Young's modulus, minimum direct gap and formation energy for a set of crystals that contain barium

Listed below are 19 crystals that contain barium, each with its Young's modulus, minimum direct gap and formation energy, all calculated with PBE as implemented in GPAW.

```
crystal           structure  Young's modulus (GPa)  minimum direct gap (eV)  formation energy (eV/atom)
BaTiO3     cubic perovskite                 263.20                     1.90                      -3.057
BaSrHf2O6             Fm-3m                 248.38                     3.63                      -3.298
BaZrO3     cubic perovskite                 233.11                     3.39                      -3.288
BaSrZr2O6             Fm-3m                 231.07                     3.22                      -3.272
Ba2TiPbO6             Fm-3m                 199.03                     1.44                      -2.363
BaCaHf2O6              Pmm2                 190.78                     3.87                      -3.261
Ba2NbBiO6             Fm-3m                 138.72                     2.22                      -2.443
Ba2LaNbO6             Fm-3m                 110.99                     3.10                      -2.984
BaCeO2F2                R3m                  82.62                     1.87                      -3.464
BaSrF4                 R-3m                  67.98                     6.59                      -3.872
BaS               rock salt                  62.05                     2.32                      -2.111
Ba2O3                I4_1md                  59.45                     3.28                      -2.042
Ba4Se3O               Pm-3m                  58.81                     1.36                      -1.977
BaSe              rock salt                  53.60                     2.20                      -2.060
Ba4TeSe3              Pm-3m                  49.89                     1.84                      -1.967
BaLiBi                P-62m                  39.19                     0.52                      -0.811
BaCl2              fluorite                  31.18                     5.58                      -2.625
BaMgTe4              P2_1/c                  26.60                     1.15                      -0.818
Ba6SiGeI4              Fdd2                  26.04                     0.24                      -1.255
```

- The Young's modulus ranges from 26.04 GPa for Ba6SiGeI4 to 263.20 GPa for BaTiO3.
- As a rule, though with some exceptions, the crystals with a higher Young's modulus are those with a lower formation energy.
- BaTiO3 departs from this trend. Its Young's modulus is higher than that of BaSrF4 (263.20 GPa against 67.98 GPa), yet its formation energy is higher (-3.057 eV/atom against -3.872 eV/atom).
- Of the crystals in the table, 11 contain oxygen. Their mean Young's modulus is 165.11 GPa, while that of the remaining crystals is 44.57 GPa.